For each of 6 films with (001) faces that contain oxygen, the workflow calculated the work function and mean nearest-neighbour distance with WC, using SIESTA. The results are collected in the following table.

```json
[
  {"crystal": "CrO2(001)", "crystal structure": "P4_2/mnm", "film": "7.2 Å", "work function (eV)": 5.810, "mean nearest-neighbour distance (Å)": 1.7775},
  {"crystal": "VO2(001)", "crystal structure": "P4_2/mnm", "film": "6.8 Å", "work function (eV)": 4.370, "mean nearest-neighbour distance (Å)": 1.8331},
  {"crystal": "MoO2(001)", "crystal structure": "P4_2/mnm", "film": "5.4 Å", "work function (eV)": 4.127, "mean nearest-neighbour distance (Å)": 1.9015},
  {"crystal": "Ge3Sn3Se4O8(001)", "crystal structure": "–", "film": "8 Å, Se at the surface", "work function (eV)": 5.378, "mean nearest-neighbour distance (Å)": 2.0516},
  {"crystal": "Mg3Ni2O5(001)", "crystal structure": "–", "film": "10 Å, Ni at the surface", "work function (eV)": 4.544, "mean nearest-neighbour distance (Å)": 2.0731},
  {"crystal": "Mg3Cu2O5(001)", "crystal structure": "–", "film": "10 Å, Cu at the surface", "work function (eV)": 5.529, "mean nearest-neighbour distance (Å)": 2.1092}
]
```

Within this set of crystals, the mean nearest-neighbour distance does not depend on the work function in any evident manner. Looking at the work function column, CrO2(001) stands at the top with 5.810 eV, whereas MoO2(001), at 4.127 eV, has the smallest work function of the table.